The band gap, electron affinity and surface energy shown here for 18 films that contain selenium were not measured but calculated, with r2SCAN as implemented in VASP.

\begin{tabular}{lrrrrr}
\hline
crystal & crystal structure & film & band gap (eV) & electron affinity (eV) & surface energy (J/m²) \\
\hline
Cd4TeSeS2(010) & Cm & 8.6 Å & 1.96 & 4.0 & 0.3 \\
Mg3HgSe2S2(11-20) & P3m1 & 8.3 Å & 2.45 & 3.8 & 0.5 \\
Zn2CdSe3(11-20) & P3m1 & 6.1 Å & 2.18 & 3.8 & 0.4 \\
MgCdSeS(11-20) & P3m1 & 6.2 Å & 2.77 & 3.4 & 0.5 \\
Cd3TeSe2(10-10) & P6\_3mc & 11.4 Å & 1.28 & 4.3 & 0.3 \\
MgCd5SeS5(10-10) & P31m & 6.2 Å & 2.60 & 3.7 & 0.5 \\
Zn5Te4Se(11-20) & R3m & 6.4 Å & 2.00 & 3.6 & 0.3 \\
Cd3SeS2(100) & Imm2 & 10.4 Å & 1.87 & 4.2 & 0.4 \\
Li2Se(111) & antifluorite & 6.9 Å & 3.80 & 1.1 & 0.3 \\
Cd4Te2SeS(11-20) & R3m & 6.6 Å & 1.88 & 3.8 & 0.3 \\
Cd2SeS(100) & Pmn2\_1 & 6.4 Å & 2.01 & 4.0 & 0.4 \\
Cd3Se2S(100) & I-4m2 & 8.6 Å & 1.83 & 4.2 & 0.4 \\
ZnCdTeSe(11-20) & R3m & 6.5 Å & 1.95 & 3.7 & 0.4 \\
LuAgSe2(001) & P2\_12\_12\_1 & 20.1 Å & 1.65 & 4.4 & 0.5 \\
BeSe(110) & zinc blende & 9.2 Å & 2.74 & 3.5 & 0.6 \\
Mg5Te3Se2(100) & C2/m & 9.2 Å & 2.10 & 3.3 & 0.3 \\
Sn3TeSe2(100) & Immm & 8.7 Å & 0.62 & 3.9 & 0.2 \\
InAgSe2(110) & I-42d & 8.6 Å & 1.43 & 4.5 & 0.3 \\
\hline
\end{tabular}

- A tendency was apparent for the band gap to be smaller in crystals whose electron affinity was larger.
- This did not hold for Mg3HgSe2S2(11-20) and Zn5Te4Se(11-20). The electron affinity of Mg3HgSe2S2(11-20), 3.8 eV, exceeded that of Zn5Te4Se(11-20), 3.6 eV, but the band gap of Mg3HgSe2S2(11-20) was larger, at 2.45 eV against 2.00 eV.
- The electron affinity was largest for InAgSe2(110), at 4.5 eV, and smallest for Li2Se(111), at 1.1 eV.